### The density of states near the Fermi level and work function of films with (110) faces

Calculations with PBEsol, carried out in VASP, provide the density of states near the Fermi level and work function of the 8 films with (110) faces listed in the table below. The crystal structures used in these calculations had previously been relaxed with PBE.

```
crystal       crystal structure    film  DOS within 0.2 eV of the Fermi level (states/eV per atom)  work function (eV)
PdIr(110)                P4/mmm   9.7 Å                                                        1.5                5.37
TiSi(110)             rock salt   5.4 Å                                                        0.8                4.52
Mo(110)                     bcc  15.7 Å                                                        0.8                4.64
MnAl2Cu(110)             P4/mmm   8.0 Å                                                        0.6                4.65
Li9Al4(110)                 P-1   4.3 Å                                                        0.4                3.01
ZrHfN2(110)              P4/mmm   6.8 Å                                                        0.4                2.34
Cu(110)                     fcc  19.3 Å                                                        0.3                4.39
ScP(110)              rock salt  11.3 Å                                                        0.2                4.23
```

The density of states near the Fermi level and the work function tend to increase together: crystals with a higher density of states near the Fermi level mostly show a larger work function. ZrHfN2(110) departs from this tendency: its density of states near the Fermi level is higher than that of ScP(110) (0.4 states/eV per atom against 0.2 states/eV per atom), yet its work function is smaller (2.34 eV against 4.23 eV).